**Table of bulk modulus and elastic constant C44 for crystals of space group R-3m**

The table lists the bulk modulus and elastic constant C44 of 9 crystals of space group R-3m, calculated with PET-OMat-S+D3(BJ) in UPET. The column of mean atomic mass derives from composition alone.

```
crystal,bulk modulus (GPa),C44 (GPa),mean atomic mass (u)
CsPt2Te3,24,8.9,151.0
PbBi6S10,38,19.7,104.8
Sb2S3,39,20.9,67.9
Bi2Te3,41,26.5,160.2
As2Te2S,47,13.8,87.4
MgPbN2,139,80.5,64.9
MgSnN2,165,101.7,42.8
MgGeN2,179,128.3,31.2
HfGe5N8,206,134.8,46.7
```

At the two ends of the range in bulk modulus stand HfGe5N8, with 206 GPa, and CsPt2Te3, with 24 GPa. A higher bulk modulus generally goes with a higher elastic constant C44. As2Te2S and Sb2S3 depart from this. As2Te2S has the higher bulk modulus (47 GPa against 39 GPa), yet its elastic constant C44 is lower (13.8 GPa against 20.9 GPa).